### Table of density, transverse speed of sound, elastic constant C12 and formation energy for crystals that contain nickel

PET-OMat-S calculations in UPET give the density, transverse speed of sound, elastic constant C12 and formation energy of the 10 crystals that contain nickel listed here.

| crystal | structure | density (g/cm³) | transverse speed of sound (km/s) | C12 (GPa) | formation energy (eV/atom) |
|---|---|---|---|---|---|
| Ni7W | Fm-3m | 10.9 | 2.9 | 180.52 | 0.0081 |
| Nb8AlNi2Si | P422 | 7.7 | 3.2 | 137.15 | -0.2590 |
| Al6NiPtRh4 | P4/mmm | 8.5 | 2.8 | 120.19 | -0.9731 |
| InNi3 | I4/mmm | 9.3 | 2.4 | 119.88 | -0.0488 |
| Al3NiCuIr | P4mm | 8.4 | 3.0 | 119.35 | -0.6053 |
| CoNi2WSi8 | P4mm | 5.9 | 3.5 | 108.97 | -0.2644 |
| In2Ni3Au | P6/mmm | 9.7 | 1.9 | 100.80 | -0.0501 |
| LiNi3C | Pm-3m | 6.2 | 3.2 | 83.01 | -0.0955 |
| FeCoNi2 | P4mm | 8.7 | 2.9 | 64.82 | -0.0157 |
| NaNi2 | cubic Laves | 5.5 | 3.0 | 54.73 | 0.2438 |

The transverse speed of sound is highest for CoNi2WSi8 and lowest for In2Ni3Au, at 3.5 km/s and 1.9 km/s. A higher transverse speed of sound tends to go with a lower density. Ni7W and InNi3 run against this: Ni7W has the higher transverse speed of sound (2.9 km/s against 2.4 km/s), yet its density is higher (10.9 g/cm³ against 9.3 g/cm³).